Calculations with PBE in VASP gave the elastic constant C13, lattice parameter c, longitudinal speed of sound and Poisson's ratio listed here. The table holds 7 crystals of space group P6_3/mmc that contain arsenic.

| crystal | C13 (GPa) | c (Å) | longitudinal speed of sound (km/s) | Poisson's ratio |
|---|---|---|---|---|
| TiAs | 89.71 | 12.0970 | 6.1 | 0.2483 |
| Li3As | 3.15 | 7.7901 | 5.5 | 0.1667 |
| NaCuAs | 14.97 | 8.8352 | 4.0 | 0.2949 |
| NaBeAs | 8.94 | 9.0149 | 5.4 | 0.2040 |
| NaMgAs | 18.23 | 7.8953 | 4.1 | 0.2320 |
| K3As | 4.48 | 10.3831 | 3.2 | 0.3024 |
| Na3As | 5.72 | 9.0566 | 4.2 | 0.2521 |

Sort the crystals by longitudinal speed of sound. The Poisson's ratio then mostly falls along the list. So a higher longitudinal speed of sound tends to go with a lower Poisson's ratio. Compare TiAs with NaBeAs. TiAs has the higher longitudinal speed of sound: 6.1 km/s against 5.4 km/s. Its Poisson's ratio is higher, though: 0.2483 against 0.2040. K3As has the highest Poisson's ratio, at 0.3024. Li3As has the lowest, at 0.1667.